What follows is a table of 9 crystals that contain nickel. The elastic constant C44, Poisson's ratio, Young's modulus and elastic constant C11 in it were calculated at the MACE-MPA-0 level with MACE.

| crystal | C44 (GPa) | Poisson's ratio | Young's modulus (GPa) | C11 (GPa) |
|---|---|---|---|---|
| KFeNiAs2 (I-4m2) | 19.51 | 0.2939 | 51.85 | 79.87 |
| GaNi (CsCl type) | 74.63 | 0.3937 | 98.48 | 168.37 |
| Ti2NiRh (P4/mmm) | 53.87 | 0.4022 | 89.78 | 172.95 |
| Ni2SeS (R-3m) | 53.36 | 0.3358 | 110.19 | 176.27 |
| MnNi (CsCl type) | 121.95 | 0.3148 | 177.04 | 195.34 |
| NiReSb (half-Heusler) | 21.68 | 0.4247 | 74.21 | 209.88 |
| Co2NiRuSi4 (R-3m) | 27.95 | 0.4290 | 100.49 | 304.88 |
| Ni2CuRu (R3m) | 82.01 | 0.3091 | 235.54 | 364.07 |
| NiCuRu2 (P3m1) | 84.26 | 0.2922 | 261.30 | 374.06 |

Young's modulus and elastic constant C44 broadly move in the same direction in this set: a higher Young's modulus tends to come with a higher elastic constant C44. For Ni2SeS and GaNi, the Young's modulus is 110.19 GPa and 98.48 GPa, and the elastic constant C44 is 53.36 GPa and 74.63 GPa. Here the crystal with the higher Young's modulus has the lower elastic constant C44, against the tendency. Likewise, Co2NiRuSi4 does not follow the pattern when compared with Ti2NiRh. Its Young's modulus is higher, at 100.49 GPa against 89.78 GPa, while its elastic constant C44, at 27.95 GPa, is lower than that of Ti2NiRh, which is 53.87 GPa.